This table covers 16 crystals of space group I4/mmm. The minimum optical phonon frequency and bulk modulus shown for each were calculated with PET-MAD-S 1.6, with UPET as the code.

| crystal | min. optical phonon at Γ (cm⁻¹) | bulk modulus (GPa) |
|---|---|---|
| Sr2ZnH6 | -326 | 40.6 |
| Na4LiH5 | -212 | 21.9 |
| Pb5Te4S | -103 | 39.9 |
| Ba3PdO4 | -57 | 89.1 |
| Ba3Hf2Te7 | -33 | 41.7 |
| Ca3Br4F2 | -28 | 21.7 |
| Al4CuMo | 30 | 93.1 |
| TiAl4Cu | 42 | 75.1 |
| K2AgF4 | 53 | 44.9 |
| LaYSi | 61 | 68.7 |
| Nb4CN2 | 68 | 234.1 |
| Y2InN3 | 99 | 156.8 |
| HfTa2NbC4 | 108 | 257.1 |
| Ti3VC4 | 205 | 245.8 |
| Ti4CN2 | 234 | 202.6 |
| MoSi2 | 272 | 187.2 |

There is a tendency for a higher minimum optical phonon frequency to come with a higher bulk modulus, with some exceptions. For Ca3Br4F2 against Sr2ZnH6 it works the other way: the higher minimum optical phonon frequency belongs to Ca3Br4F2 (-28 cm⁻¹ against -326 cm⁻¹), but the bulk modulus of Ca3Br4F2 is lower (21.7 GPa against 40.6 GPa). The 4 crystals that contain carbon have a mean minimum optical phonon frequency of 154 cm⁻¹, compared with -17 cm⁻¹ for the others.

Keep in mind when reading the phonon table that a negative frequency is really an imaginary one, and it signals that this form of the structure is not stable.